Calculated values of the volume per atom and density follow for 13 crystals of space group P-62m. The method is PW91, and the program is SIESTA 5.4.2. Unlike the other columns, the mean atomic mass is fixed by the chemical formula.

| crystal | volume per atom (Å³) | mean atomic mass (u) | density (g/cm³) |
|---|---|---|---|
| Ni2P | 11.3 | 49.5 | 7.3 |
| Ni6Si2C | 10.3 | 46.7 | 7.5 |
| BaNaP | 29.0 | 63.8 | 3.7 |
| LiS | 17.4 | 19.5 | 1.9 |
| MoN | 11.0 | 55.0 | 8.3 |
| Pt2Si | 15.0 | 139.4 | 15.5 |
| Ti2P | 14.9 | 42.2 | 4.7 |
| Sr2H3NO6 | 11.5 | 24.0 | 3.5 |
| GaNi6Si2 | 11.4 | 53.1 | 7.7 |
| Ni6Si2B | 10.4 | 46.6 | 7.4 |
| TaN | 11.5 | 97.5 | 14.0 |
| NbN | 11.6 | 53.5 | 7.6 |
| KS | 31.0 | 35.6 | 1.9 |

The mean atomic mass and the density tend to rise together. Compare BaNaP with Ni6Si2C: the mean atomic mass is 63.8 u and 46.7 u, so BaNaP has the higher mean atomic mass. The density of BaNaP (3.7 g/cm³) is nevertheless lower than that of Ni6Si2C (7.5 g/cm³). Although the atoms of BaNaP are heavier on average than those of Ni6Si2C, the density of BaNaP is lower. This follows from the volume per atom, which is 29.0 Å³ for BaNaP and 10.3 Å³ for Ni6Si2C. Since density is mean atomic mass over volume per atom, the larger volume accounts for the difference.